Calculated formation energy, Young's modulus and bulk modulus for a set of crystals of space group Cm

Tabulated are calculated formation energy, Young's modulus and bulk modulus (PET-OMat-S, UPET) for 12 crystals of space group Cm.

```
crystal	formation energy (eV/atom)	Young's modulus (GPa)	bulk modulus (GPa)
Zn3Al3AsP2S3	-0.7050	99.4	70.69
Zn2Cd9HgS12	-0.6235	50.8	54.40
CoNiPt6Si4Ge4	-0.5191	149.9	157.42
Zn3Cd3Te5Se	-0.4659	44.1	38.61
Ga6AsN5	-0.2955	188.7	129.02
VMoSiGe3	-0.1820	279.3	151.49
Ga3In2Sb4As	-0.1489	61.1	42.60
AlGa3In2Sb5As	-0.1313	61.5	42.78
Cu2AuAsSeS3	-0.0752	40.5	63.85
Al2In6SbN7	-0.0711	96.0	96.88
Al2GaBSb2As2	-0.0662	95.3	62.34
Nb3W4	-0.0343	205.8	237.96
```

No clear trend links the formation energy to the bulk modulus for these crystals. The formation energy is highest for Nb3W4, at -0.0343 eV/atom, and lowest for Zn3Al3AsP2S3, at -0.7050 eV/atom. A mean formation energy of -0.5981 eV/atom holds for the 3 crystals that contain zinc, compared with -0.1693 eV/atom for the others.